# Calculated values of volume per atom and density across crystals that contain silicon

For 13 crystals that contain silicon, we calculated the volume per atom and density with SevenNet-l3i5, using SevenNet 0.13.0, and the results are collected in the table below. The mean atomic mass in the table is not a calculated result, but follows directly from the chemical formula.

| crystal | structure | mean atomic mass (u) | volume per atom (Å³) | density (g/cm³) |
|---|---|---|---|---|
| MnRu2Si | Heusler | 71.29 | 13.0 | 9.1 |
| W3Si4Ge2 | C2/m | 89.90 | 14.2 | 10.5 |
| Sr2ZrSi2O8 | P4bm | 34.66 | 14.9 | 3.9 |
| SiSnPb2O8 | P2 | 57.43 | 12.2 | 7.8 |
| Co2Mo3Si3 | Cmcm | 61.25 | 13.1 | 7.7 |
| Zr2HfSiC4 | P3m1 | 54.63 | 15.1 | 6.0 |
| ZrTi3Si2Ge2 | Pm | 54.53 | 16.4 | 5.5 |
| SiTe2 | I-42d | 94.43 | 35.9 | 4.4 |
| Si2GeSnO8 | P3 | 31.29 | 18.6 | 2.8 |
| ZrTi3Si4 | P2_1/m | 43.40 | 15.7 | 4.6 |
| Si3Sn | Fmm2 | 50.74 | 25.0 | 3.4 |
| Zr2Si | I4/mcm | 70.18 | 19.5 | 6.0 |
| Zn3Si2GeP6 | C2 | 42.57 | 19.7 | 3.6 |

Among these crystals, SiTe2 has the largest volume per atom at 35.9 Å³, while SiSnPb2O8 has the smallest at 12.2 Å³. In general, the density is lower where the volume per atom is larger, although the trend is not strict. An exception is Zr2Si: its volume per atom is larger than that of Sr2ZrSi2O8 (19.5 Å³ against 14.9 Å³), yet its density is higher (6.0 g/cm³ against 3.9 g/cm³). Density is the mean atomic mass divided by the volume per atom, so Zr2Si can be denser than Sr2ZrSi2O8 while taking up more room per atom. Its atoms average 70.18 u, compared with 34.66 u for Sr2ZrSi2O8.